For 14 films with (100) faces, the table gives the band gap, ionisation energy and electron affinity. These are calculated values, obtained with PBE+D3(BJ) in GPAW 26.7.0. The crystal structures used here had been relaxed beforehand with PBEsol.

| crystal | crystal structure | film | band gap (eV) | ionisation energy (eV) | electron affinity (eV) |
|---|---|---|---|---|---|
| Mg4ZnO5(100) | – | 13 Å, Mg at the surface | 0.22 | 4.27 | 4.048 |
| Sb2PClO(100) | P4/nmm | 7.8 Å | 0.54 | 4.52 | 3.984 |
| MgPbO2(100) | P4/nmm | 6.0 Å | 1.56 | 4.57 | 3.006 |
| Ga2InAs2P(100) | Imm2 | 8.1 Å | 1.07 | 5.01 | 3.940 |
| In2Te5(100) | I4/m | 8.0 Å | 1.22 | 5.07 | 3.857 |
| GaIn2P3(100) | I-4m2 | 8.1 Å | 1.20 | 5.20 | 3.998 |
| Al2InAsP2(100) | Imm2 | 6.0 Å | 0.49 | 5.40 | 4.905 |
| Zn3Se2S(100) | Cmc2_1 | 11.7 Å | 2.21 | 5.88 | 3.674 |
| Ga2O3(100) | C2/m | 17.9 Å | 2.19 | 7.15 | 4.965 |
| Mg3H2Cl4(100) | – | 7 Å, Cl at the surface | 4.45 | 7.59 | 3.140 |
| GeSnO4(100) | P-42_1m | 9.2 Å | 1.54 | 7.74 | 6.207 |
| SnO2(100) | rutile | 9.5 Å | 1.49 | 7.84 | 6.351 |
| SiGeO4(100) | Cmmm | 12.1 Å | 2.63 | 7.93 | 5.296 |
| GeO2(100) | rutile | 11.1 Å | 1.93 | 8.14 | 6.212 |

If we compare two crystals, the one with the larger band gap will in most cases also have the higher ionisation energy. MgPbO2(100) and Al2InAsP2(100) go against the tendency. Although the band gap of MgPbO2(100) is larger (1.56 eV versus 0.49 eV), its ionisation energy is lower than that of Al2InAsP2(100) (4.57 eV versus 5.40 eV).

MgPbO2(100) and GeSnO4(100) have nearly the same band gap, 1.56 eV and 1.54 eV, but clearly different ionisation energies: 4.57 eV and 7.74 eV. The band gap is largest for Mg3H2Cl4(100), at 4.45 eV, and smallest for Mg4ZnO5(100), at 0.22 eV.